## Point defects in crystals that contain caesium and their distance to the site's neighbours and change in volume per atom

The table below holds 10 point defects in crystals that contain caesium. Its columns give the distance to the site's neighbours and change in volume per atom. The values come from calculations with PET-MAD-S 1.6 in UPET 0.3.1.

```
crystal	crystal structure	defect	mean distance to neighbours (Å)	change in volume (%)
CsBC7	Amm2	3.57% P	1.69	3.56
Cs2WCl6	Fm-3m	S-doped, cell of 36 atoms	2.14	0.39
Cs2SnI6	Fm-3m	Ga-doped, cell of 36 atoms	2.81	-1.49
Cs2SeBr6	Fm-3m	Sr-doped, cell of 36 atoms	3.67	-1.51
Cs2P3	Fmmm	K-doped, cell of 30 atoms	3.52	-1.35
Cs2Te3	Cmc2_1	12.5% Ba	3.71	-4.07
CsGaRe2O6	P4/mmm	Nb-doped, cell of 30 atoms	2.05	0.67
Cs2TeI6	Fm-3m	Se-doped, cell of 36 atoms	2.84	-1.39
CsBi2	cubic Laves	Cd-doped, cell of 24 atoms	3.30	-0.42
CsLaSi4	C222_1	25% K	3.71	-1.88
```

The change in volume per atom and the distance to the site's neighbours tend to move in opposite directions. A larger change in volume per atom mostly comes with a smaller distance to the site's neighbours. One exception is K-doped Cs2P3 against Ga-doped Cs2SnI6. K-doped Cs2P3 has the larger change in volume per atom (-1.35 % against -1.49 %). Yet its distance to the site's neighbours is larger: 3.52 Å against 2.81 Å. The change in volume per atom is largest for CsBC7 with 3.57% P (3.56 %). It is smallest for Cs2Te3 with 12.5% Ba (-4.07 %). Compare Ga-doped Cs2SnI6 with Sr-doped Cs2SeBr6. The change in volume per atom is almost equal, -1.49 % against -1.51 %. The distance to the site's neighbours, however, is 2.81 Å against 3.67 Å.